**Crystals that contain mercury: densities of states near the Fermi level**

For 10 crystals that contain mercury I calculated the densities of states near the Fermi level with SCAN, using GPAW 26.7.0, and collected the results below. These runs start from structures that r2SCAN had already relaxed. The mean atomic mass is simply taken from each formula and isn't part of the calculated results.

| crystal | DOS within 0.2 eV of the Fermi level (states/eV per atom) | mean atomic mass (u) |
|---|---|---|
| SrHg2As2 (P-3m1) | 0.07 | 128 |
| Ca2HgH6 (I4/mmm) | 0.07 | 32 |
| Au2HgSnTe2S2 (Fmm2) | 0.09 | 129 |
| Hg2PCl (P3m1) | 0.14 | 117 |
| ScHgF4 (R-3m) | 0.15 | 54 |
| HgPbSeS (P4/mmm) | 0.25 | 130 |
| ZnHgSeS (P4/mmm) | 0.26 | 94 |
| HgZnTe2 (P4/mmm) | 0.39 | 130 |
| HgPtSi (half-Heusler) | 0.48 | 141 |
| HgTe (rock salt) | 0.58 | 164 |

Mean atomic mass and density of states near the Fermi level tend to move together here. The crystals with a higher mean atomic mass mostly show a higher density of states near the Fermi level. This does not hold for SrHg2As2 and ScHgF4, though: the mean atomic mass of SrHg2As2 is higher (128 u compared with 54 u), yet its density of states near the Fermi level is lower than that of ScHgF4 (0.07 states/eV per atom compared with 0.15 states/eV per atom). SrHg2As2 and HgZnTe2 are close in mean atomic mass, 128 u against 130 u. In density of states near the Fermi level they sit well apart, 0.07 states/eV per atom against 0.39 states/eV per atom.